We calculated the volume per atom, effective electron mass, refractive index and effective hole mass of 7 crystals that contain chlorine. The method was PBE+D3(BJ), and the program was the unnamed code.

| crystal | structure | volume per atom (Å³) | electron mass (mₑ) | long-wavelength refractive index | hole mass (mₑ) |
|---|---|---|---|---|---|
| Ca3MgCl8 | C2/m | 26.177 | 0.653 | 1.7 | 1.296 |
| CaCl2 | R-3m | 27.259 | 0.937 | 1.7 | 1.187 |
| CaMg3Cl8 | C2/m | 23.541 | 0.403 | 1.7 | 1.280 |
| MgCl2 | R-3m | 22.247 | 0.380 | 1.7 | 1.284 |
| AlCl3 | C2/m | 22.474 | 1.096 | 1.8 | 1.599 |
| CdCl2 | P-4m2 | 28.612 | 0.379 | 1.8 | 1.099 |
| Cd3Br2Cl4 | P-1 | 26.643 | 0.340 | 1.9 | 1.248 |

The effective hole mass of AlCl3 is the largest in this set, at 1.599 mₑ. At the other end, CdCl2 has an effective hole mass of 1.099 mₑ. Volume per atom and effective hole mass tend to move in opposite directions. Where the volume per atom is larger, the effective hole mass is usually smaller. The trend does not hold for Ca3MgCl8 and CaMg3Cl8. Ca3MgCl8 has a larger volume per atom than CaMg3Cl8 (26.177 Å³ and 23.541 Å³). Its effective hole mass of 1.296 mₑ is still larger than the 1.280 mₑ of CaMg3Cl8.